Crystals that contain antimony and their calculated effective electron mass and density

This table gives the effective electron mass and density of 8 crystals that contain antimony, as obtained from LDA calculations carried out in SIESTA 5.4.2. The column with the mean atomic mass contains no calculated values. These follow from the formula of each crystal.

| crystal | electron mass (mₑ) | mean atomic mass (u) | density (g/cm³) |
|---|---|---|---|
| AuW2SbO8 (P2) | 1.569 | 67.87 | 8.90 |
| BaCa2Sb2 (P-3m1) | 0.475 | 92.20 | 4.22 |
| BiSbBr2O2 (Imma) | 0.462 | 87.09 | 7.48 |
| Bi3SbBr4O4 (I4mm) | 0.451 | 94.36 | 8.01 |
| KSbO3 (R-3) | 0.442 | 41.77 | 4.61 |
| BaSb2O6 (P-31m) | 0.410 | 52.98 | 5.63 |
| Ba2BiSbO6 (R-3) | 0.362 | 70.14 | 7.56 |
| Bi3SbTe3S3 (R3m) | 0.339 | 122.77 | 7.24 |

The effective electron mass is largest for AuW2SbO8 (1.569 mₑ) and smallest for Bi3SbTe3S3 (0.339 mₑ). No clear trend links the density to the effective electron mass in this table.